Transverse speed of sound and shear modulus for a set of crystals that contain cadmium

For 20 crystals that contain cadmium I calculated the transverse speed of sound and shear modulus with PET-OMAD-S, running the calculations in UPET 0.3.1. The table lists the results. The column with the mean atomic mass comes from the formulas, not from the calculations.

| crystal | structure | mean atomic mass (u) | transverse speed of sound (km/s) | shear modulus (GPa) |
|---|---|---|---|---|
| CdGeN2 | R-3m | 53.3 | 3.00 | 72.7 |
| Zn3CdO4 | Pm-3m | 46.6 | 2.97 | 63.8 |
| Mg2Cd2SeS3 | Cmmm | 56.1 | 2.89 | 40.2 |
| Cd2Sn2AsP3 | C2 | 78.8 | 2.39 | 29.0 |
| CdSiAs2 | Aem2 | 72.6 | 2.34 | 27.4 |
| K6ZnCdH10 | I-42m | 23.5 | 2.33 | 12.1 |
| Zn3CdO4 | Cm | 46.6 | 2.22 | 29.9 |
| CdF2 | fluorite | 50.1 | 2.11 | 28.4 |
| Li2CdGe2Sn | R3m | 65.0 | 2.02 | 21.2 |
| Mg2Cd2SeS3 | Cm | 56.1 | 2.00 | 15.3 |
| InCdS2Br | C2/m | 74.3 | 1.97 | 20.2 |
| Zn2Cd2TeSe2S | P2 | 84.1 | 1.91 | 19.8 |
| ZnCd4Se3S2 | Cm | 81.6 | 1.84 | 17.9 |
| Cd2TeS | R-3m | 96.1 | 1.83 | 23.1 |
| CdPbSe2 | P4/mmm | 119.4 | 1.80 | 25.2 |
| CdPbAs2 | Aem2 | 117.4 | 1.59 | 16.7 |
| CdAg2GeSe4 | I-42m | 89.6 | 1.58 | 14.4 |
| CdSnTeSe | R3m | 109.4 | 1.53 | 16.0 |
| CdTe | wurtzite | 120.0 | 1.50 | 13.1 |
| CdHgTeSe | P3m1 | 129.9 | 1.35 | 12.6 |

- I find the highest shear modulus for CdGeN2 (72.7 GPa) and the lowest shear modulus for K6ZnCdH10 (12.1 GPa).
- On the whole, a higher shear modulus goes with a higher transverse speed of sound in this table.
- This does not hold for CdPbSe2 and K6ZnCdH10: CdPbSe2 has the higher shear modulus of the two, 25.2 GPa against 12.1 GPa, and still the lower transverse speed of sound, 1.80 km/s against 2.33 km/s.